The band gaps listed here for 13 crystals with the wurtzite structure are calculated values (PBE, ABINIT). Relaxation of the structures had been done earlier, with PBEsol. The mean atomic mass is not a calculated result but follows from the formula.

```
crystal,mean atomic mass (u),band gap (eV)
CuO,40,0.000
CdO,64,0.000
GaAs,72,0.486
PtSi,112,0.000
MgSe,52,2.671
SiGe,50,0.444
AlN,20,4.195
HfN,96,0.000
BN,12,5.170
InAs,95,0.000
ZnTe,96,1.365
SiC,20,2.287
MgS,28,3.476
```

A higher mean atomic mass generally goes with a smaller band gap here, though not in every case. Not every pair fits. Although the mean atomic mass of ZnTe is higher than that of CuO (96 u, 40 u), its band gap, 1.365 eV, is larger than the 0.000 eV of CuO. The 3 crystals that contain nitrogen have a mean band gap of 3.122 eV, the others one of 1.073 eV.